The table below lists the calculated net spin moment per atom and band gap of 8 crystals of space group R3m that contain tellurium, obtained with PBE in SIESTA 5.4.2. All geometries come from an earlier relaxation with PBEsol. Usually the band gaps obtained with PBE fall below the measured ones.

```
crystal,net moment per atom (μB),band gap (eV)
Mn3Cd2Te5,1.500,0.271
MnZnTe2,1.250,0.176
MnPbTeS,1.250,0.554
MnCdTeSe,1.250,0.585
MnCuTeSe,1.007,0.000
CrCdTeSe,1.000,0.000
CdFeTeSe,0.982,0.000
FeCuTeSe,0.715,0.000
```

Averaged over the 5 crystals that contain manganese, the band gap comes to 0.317 eV, compared with 0.000 eV for the rest. If the rows are compared pairwise, the one with the larger band gap usually also has the larger net spin moment per atom. Compare MnCdTeSe with Mn3Cd2Te5. With 0.585 eV against 0.271 eV, MnCdTeSe has the larger band gap, and still its net spin moment per atom is smaller: 1.250 μB against 1.500 μB.